## Computed maximum gap near the Fermi level, outward shift of the neighbours, maximum shift of a host atom and defect formation energy of point defects in crystals that contain silicon

For 9 point defects in crystals that contain silicon, the maximum gap near the Fermi level, outward shift of the neighbours, maximum shift of a host atom and defect formation energy were calculated with PBEsol, using the unnamed plane-wave code, and are given in the following table.

```
crystal    crystal structure                                             defect  max. gap near the Fermi level (eV)  mean outward shift of neighbours (Å)  max. shift of a host atom (Å)  defect formation energy (eV)
ZnSiO3                    Cm         Si vacancy (5-fold site), cell of 29 atoms                               2.250                                 0.255                          0.427                          10.6
Lu2Si2O7            P4_12_12          O vacancy (site 2 of 4), cell of 43 atoms                               2.945                                -0.225                          0.238                           6.1
Si3GeO8                   C2          O vacancy (site 3 of 4), cell of 47 atoms                               4.396                                -0.276                          0.923                           5.2
Si3CO8                    C2          O vacancy (site 1 of 4), cell of 23 atoms                               5.562                                -0.248                          0.502                           5.0
Ti2SiGeO8                 C2          O vacancy (site 1 of 4), cell of 23 atoms                               3.285                                -0.290                          0.701                           3.7
K6Si2O7               P2_1/c          K vacancy (site 1 of 3), cell of 29 atoms                               3.755                                 0.157                          0.539                           3.6
SiS                        –          S-on-Si antisite, sheet, cell of 48 atoms                               0.259                                 0.276                          0.585                           3.3
Si5GeN8                  I-4  Ge-on-Si antisite (site 1 of 2), cell of 56 atoms                               3.565                                 0.087                          0.091                           2.5
SiO2                    Ima2          O vacancy (site 2 of 3), cell of 35 atoms                               5.723                                -0.303                          0.379                           1.2
```

Of all crystals listed, the O vacancy in SiO2 has the largest maximum gap near the Fermi level (5.723 eV) and the S-on-Si antisite in SiS the smallest (0.259 eV). The maximum gap near the Fermi level and the outward shift of the neighbours tend to move in opposite directions across the table. Of the O vacancy in Si3CO8 and the O vacancy in Ti2SiGeO8, it is the O vacancy in Si3CO8 that has the larger maximum gap near the Fermi level (5.562 eV, against 3.285 eV for the O vacancy in Ti2SiGeO8). Its outward shift of the neighbours, however, is larger: -0.248 Å against -0.290 Å. The energies listed are those of neutral defects, referred to the pure elements for the atoms added or removed.